This table holds the net spin moment per atom, density of states near the Fermi level and degree of spin polarisation near the Fermi level that I calculated for 11 crystals of space group P4/mmm. The calculations were done with PBE in FLEUR. Before these calculations, I had relaxed the crystal structures with PBEsol.

```
crystal    net moment per atom (μB)  DOS within 0.2 eV of the Fermi level (states/eV per atom)  degree of spin polarisation (%)
MnFe3Co2                        2.0                                                       0.89                                4
MnPd6Pt                         0.6                                                       1.47                               12
Fe2Ni3Ru                        1.2                                                       0.90                               15
MnFePd6                         1.1                                                       0.70                               19
Al5NiW2                         0.0                                                       0.56                               24
MnFeNi5Pd                       1.2                                                       0.67                               39
ZrVN2                           0.3                                                       0.71                               41
BaMnAu2                         1.1                                                       0.65                               43
Ba2MnFeO6                       0.7                                                       0.27                               49
Al5CoW2                         0.2                                                       0.41                               56
La2ScFeO6                       0.2                                                       0.40                               79
```

On the whole, a higher degree of spin polarisation near the Fermi level goes with a lower density of states near the Fermi level in this table. An exception is ZrVN2: its degree of spin polarisation near the Fermi level (41 %) is higher than that of Al5NiW2 (24 %), yet its density of states near the Fermi level (0.71 states/eV per atom) is higher than that of Al5NiW2 (0.56 states/eV per atom). The largest value of density of states near the Fermi level in this set, 1.47 states/eV per atom, is that of MnPd6Pt. The smallest, 0.27 states/eV per atom, is that of Ba2MnFeO6.